### Ionisation energy and band gap of films that contain indium

Calculated values of ionisation energy and band gap are reported here for 13 films that contain indium. They were obtained with SIESTA 5.4.2 at the PBE+D3 level. The structures employed here were taken from earlier relaxations performed with PBEsol.

```
crystal           crystal structure                     film  ionisation energy (eV)  band gap (eV)
Cs2InAgF6(110)                Fm-3m                    6.4 Å                    6.07          2.708
AlInCdO4(11-20)                 R3m                    6.6 Å                    6.02          1.354
AlInO3(10-10)              P6_3/mmc                    5.6 Å                    6.00          1.565
AlGaInN3(001)                  P2_1                    4.9 Å                    5.77          1.385
GaInP2(11-20)                  P3m1                    6.0 Å                    5.43          1.100
GaIn3P4(11-20)                  R3m                    4.1 Å                    5.30          1.864
Al2In3As5(100)                 Imm2                    4.2 Å                    5.25          1.732
Al2Ga2InP5(100)                Imm2                    7.8 Å                    5.23          1.114
AlGaInSb3(11-20)               P3m1                    4.4 Å                    4.77          1.257
In5SbAs4(100)                 I-4m2                    8.8 Å                    4.64          0.824
Ga4InN5(10-10)                    –  14 Å, In at the surface                    4.58          0.635
In5Sb2P3(100)                 I-4m2                    8.7 Å                    4.53          0.773
In5BiSb4(11-20)                 R3m                    9.3 Å                    4.32          0.776
```

The band gap ranges from 0.635 eV for Ga4InN5(10-10) to 2.708 eV for Cs2InAgF6(110). On the whole, the band gap tends to be larger where the ionisation energy is higher. The trend does not hold for AlInCdO4(11-20) and GaIn3P4(11-20). The ionisation energy is higher for AlInCdO4(11-20) (6.02 eV) than for GaIn3P4(11-20) (5.30 eV), but the band gap of AlInCdO4(11-20), 1.354 eV, is smaller than the 1.864 eV of GaIn3P4(11-20). Cs2InAgF6(110) (6.07 eV) and AlInCdO4(11-20) (6.02 eV) differ little in ionisation energy. Their band gaps, 2.708 eV and 1.354 eV, are however clearly distinct.